For this report I calculated the minimum direct gap, ionisation energy and electron affinity of 13 single layers, using HSE06+D3(BJ) in VASP 6.6.1, and the results are gathered in the table below. The crystal structures had already been relaxed with PBE before these calculations were done.

\begin{tabular}{lrrr}
\hline
crystal & minimum direct gap (eV) & ionisation energy (eV) & electron affinity (eV) \\
\hline
Bi2Te3 & 1.70 & 5.7 & 4.1 \\
GeSnS4 & 1.99 & 7.2 & 5.3 \\
InI3 & 2.86 & 7.1 & 4.4 \\
GaS & 3.45 & 6.8 & 3.5 \\
GeSnSe4 & 1.01 & 6.3 & 5.5 \\
GaI3 & 2.35 & 6.9 & 4.6 \\
CdSnCl6 & 4.34 & 9.0 & 4.7 \\
CdSiCl6 & 5.23 & 8.6 & 3.4 \\
LiCuBr2 & 4.06 & 6.8 & 2.7 \\
GeSnO4 & 4.61 & 9.7 & 5.3 \\
AlI3 & 3.36 & 6.9 & 3.6 \\
BiI3 & 3.44 & 7.2 & 3.9 \\
Sb2Te3 & 1.22 & 5.2 & 4.1 \\
\hline
\end{tabular}

The minimum direct gap ranges from 1.01 eV for GeSnSe4 up to 5.23 eV for CdSiCl6. In most cases a larger minimum direct gap goes with a higher ionisation energy. GaS goes against this. Its minimum direct gap is larger than that of GeSnS4 (3.45 eV against 1.99 eV), yet its ionisation energy is lower (6.8 eV against 7.2 eV).